### Calculated band gap and effective hole mass for crystals that contain caesium

Calculated band gap and effective hole mass for 6 crystals that contain caesium are tabulated here. Method: TPSS, program: Quantum ESPRESSO 7.5. Relaxation was done separately, with r2SCAN, ahead of these calculations. Mean atomic mass comes from the formula alone, not from the calculations.

```
crystal                     band gap (eV)  hole mass (mₑ)  mean atomic mass (u)
Cs2S3 (Cmc2_1)                       1.64           3.782                  72.4
CsICl2 (R-3m)                        2.41           1.521                  82.7
CsCaBr3 (cubic perovskite)           4.80           1.385                  82.5
Cs2ZrI3Br3 (R3m)                     2.14           0.815                 108.6
CsRbH2 (P4/mmm)                      2.64           0.801                  55.1
CsS (P-62m)                          1.91           2.025                  82.5
```

As a rule, though not without exceptions, a crystal with a larger effective hole mass has a smaller band gap. Not every pair follows this. For CsICl2 the effective hole mass is 1.521 mₑ, for Cs2ZrI3Br3 it is 0.815 mₑ, yet the band gap of CsICl2, at 2.41 eV, is larger than the 2.14 eV of Cs2ZrI3Br3. The effective hole mass ranges from 0.801 mₑ for CsRbH2 to 3.782 mₑ for Cs2S3.